## Density and mean nearest-neighbour distance of crystals of three elements

The following table gives the density and mean nearest-neighbour distance of 18 crystals of three elements, as calculated with AM05 in SIESTA 5.4.2. The mean atomic mass given in the table was not a result of the calculations but followed directly from the chemical formula.

| crystal | density (g/cm³) | mean atomic mass (u) | mean nearest-neighbour distance (Å) |
|---|---|---|---|
| AlGa3H12 (R-3m) | 2.07 | 15.52 | 1.7555 |
| Ca3SnS (Pm-3m) | 3.12 | 54.20 | 2.8405 |
| Mg2AsBr (P-6m2) | 3.19 | 50.86 | 2.7257 |
| Rb3CrBr6 (I4/mmm) | 3.29 | 78.78 | 2.7583 |
| MgZnTe2 (P3m1) | 4.64 | 86.22 | 2.6803 |
| Al2In3Sb5 (I-4m2) | 5.10 | 100.72 | 2.7472 |
| Ga2SbAs (P3m1) | 5.32 | 84.03 | 2.5289 |
| ZrVSi2 (Pmn2_1) | 5.48 | 49.58 | 2.4912 |
| ZnCd3Se4 (Amm2) | 5.59 | 89.81 | 2.5410 |
| InCuO2 (I-42d) | 6.26 | 52.59 | 2.0742 |
| Zr4SiN3 (P2/m) | 6.56 | 54.38 | 2.2873 |
| LiCu3Sn2 (P-3m1) | 6.73 | 72.50 | 2.5132 |
| Zn3Te2Se (P-3m1) | 6.99 | 88.39 | 2.7312 |
| Pb2SeS (R-3m) | 7.87 | 131.36 | 3.0075 |
| LuAlO3 (R3c) | 8.28 | 49.99 | 1.9417 |
| CaSnPb2 (P4/mmm) | 8.33 | 143.30 | 3.4245 |
| TiTaSi (Pnma) | 8.95 | 85.63 | 2.5641 |
| Ta3Ru2W (P4/mmm) | 16.23 | 154.80 | 2.7215 |

The mean atomic mass and the mean nearest-neighbour distance tended to rise together: where the mean atomic mass was higher, the mean nearest-neighbour distance was usually larger as well. An exception to this tendency was ZnCd3Se4: its mean atomic mass was higher than that of Ca3SnS (89.81 u against 54.20 u), yet its mean nearest-neighbour distance was smaller (2.5410 Å against 2.8405 Å). Ga2SbAs and Mg2AsBr also departed from the tendency: the mean atomic mass of Ga2SbAs was higher (84.03 u compared with 50.86 u), but its mean nearest-neighbour distance (2.5289 Å) was smaller than the mean nearest-neighbour distance of Mg2AsBr (2.7257 Å). The mean nearest-neighbour distance was largest for CaSnPb2, at 3.4245 Å, and smallest for AlGa3H12, at 1.7555 Å. A similar mean atomic mass did not imply a similar mean nearest-neighbour distance: Mg2AsBr and LuAlO3, with 50.86 u and 49.99 u, had a mean nearest-neighbour distance of 2.7257 Å and 1.9417 Å respectively.